Results for crystals of three elements: Young's modulus and volume per atom

Below are 13 crystals of three elements with their Young's modulus and volume per atom. All values come from MACE-MPA-0 calculations run in MACE.

| crystal | structure | Young's modulus (GPa) | volume per atom (Å³) |
|---|---|---|---|
| Ti4CN3 | P-3m1 | 400 | 9.92 |
| Hf4CrN5 | I4/m | 277 | 11.19 |
| Si5PbN8 | Pm | 183 | 11.58 |
| Zr2Ta3C5 | R-3m | 512 | 11.88 |
| AlNi2As | Pmc2_1 | 118 | 13.66 |
| Nb2Co3Pt3 | P-4m2 | 298 | 14.21 |
| Na4ClF3 | Pm-3m | 48 | 16.55 |
| Pd4SeS7 | R3 | 45 | 17.81 |
| Mg3AsP | P-3m1 | 40 | 20.79 |
| Si3Ge2O10 | C2 | 25 | 22.12 |
| CaHfAs2 | R-3m | 121 | 22.90 |
| LiTbBi | half-Heusler | 55 | 24.50 |
| CsLaBi | I4/mmm | 25 | 46.72 |

The Young's modulus mostly runs against the volume per atom. A crystal whose volume per atom is larger usually has a lower Young's modulus. CaHfAs2 and Na4ClF3 break the pattern. CaHfAs2 has the larger volume per atom, 22.90 Å³ to 16.55 Å³, but its Young's modulus is higher, 121 GPa to 48 GPa. At the two ends of the volume per atom range are CsLaBi, with 46.72 Å³, and Ti4CN3, with 9.92 Å³.